**Table of density and mean nearest-neighbour distance for crystals of three elements**

For 17 crystals of three elements, the table gives the density and mean nearest-neighbour distance as we calculate them with PBE, using VASP. We take the mean atomic mass from the formula, not from the calculations.

```
crystal	structure	density (g/cm³)	mean atomic mass (u)	mean nearest-neighbour distance (Å)
Na2In3Sn3	Pmmm	5.830	93.32	3.3159
LaPtSn	P-62m	10.355	150.90	2.9719
TiAl6W	C2/m	5.299	49.20	2.6967
SmGa2Pd2	I4/mmm	8.519	100.53	2.6892
Co3NiSn4	R3	9.244	88.79	2.6148
EuNi2Ge2	I4/mmm	8.008	82.92	2.5450
MnFe2Ni9	P4/mmm	8.585	57.91	2.4944
Si21Ge2Sn	Cmm2	2.637	35.57	2.3744
CoNi3Si8	Pmmm	4.822	38.31	2.3268
Ta5WC6	Cmmm	14.468	96.72	2.2239
FeNiO2	C2/m	6.356	36.63	2.0831
ScAlN2	C2	4.111	24.99	2.0821
ZnSnN2	P-4m2	6.329	53.03	2.0758
Zn2SnO4	Pbam	6.147	44.78	1.9810
AuReO4	I4_1/a	8.041	74.53	1.8717
VAlO4	P6_3mc	1.829	23.65	1.7202
RbB2C6	Amm2	2.225	19.91	1.6511
```

We see density and mean atomic mass move together in most rows: a crystal with a higher density usually has a higher mean atomic mass. MnFe2Ni9 and Na2In3Sn3 go against this tendency: MnFe2Ni9 has the higher density (8.585 g/cm³ against 5.830 g/cm³), yet its mean atomic mass is lower, 57.91 u against 93.32 u. The volume per atom of Na2In3Sn3 is 26.579 Å³, while that of MnFe2Ni9 is 11.200 Å³. This difference outweighs the heavier atoms of Na2In3Sn3 and makes it the less dense crystal. Among the crystals that contain aluminium, 3 in all, the mean density is 3.746 g/cm³. For the rest it is 7.255 g/cm³.